The following values of band gaps for 11 crystals that contain boron are calculated, not measured. The calculations used PBE+D3 as implemented in GPAW 26.7.0. The geometries come from an earlier relaxation with PBE+D3(BJ). Mean atomic masses are taken from the chemical formula rather than from the calculations.

| crystal | band gap (eV) | mean atomic mass (u) |
|---|---|---|
| B2SbAs3 (P-3m1) | 0.0 | 61.36 |
| AlB3P4 (Imm2) | 0.6 | 22.91 |
| AlB2N3 (Amm2) | 2.3 | 15.10 |
| AlB3N4 (P-6m2) | 2.4 | 14.43 |
| B2PN (P3m1) | 0.0 | 16.65 |
| AlB3N4 (Imm2) | 2.9 | 14.43 |
| Al2B4AsN5 (P3m1) | 0.0 | 20.18 |
| AlB3As4 (Imm2) | 0.4 | 44.89 |
| B2PN (Cmm2) | 0.7 | 16.65 |
| InB2As3 (P-3m1) | 0.0 | 60.20 |
| Al3B5N8 (P3m1) | 0.0 | 15.44 |

Crystals with a larger band gap generally have a lower mean atomic mass, though not without exception. AlB3P4 does not follow this pattern: its band gap is larger than that of Al3B5N8 (0.6 eV against 0.0 eV), yet its mean atomic mass is higher (22.91 u against 15.44 u). The same departure is seen for AlB3As4 relative to B2PN (P3m1), where AlB3As4 has the larger band gap (0.4 eV against 0.0 eV) and yet a mean atomic mass that is higher (44.89 u versus 16.65 u). The 4 crystals that contain arsenic have a mean band gap of 0.1 eV. For the remainder the mean is 1.3 eV.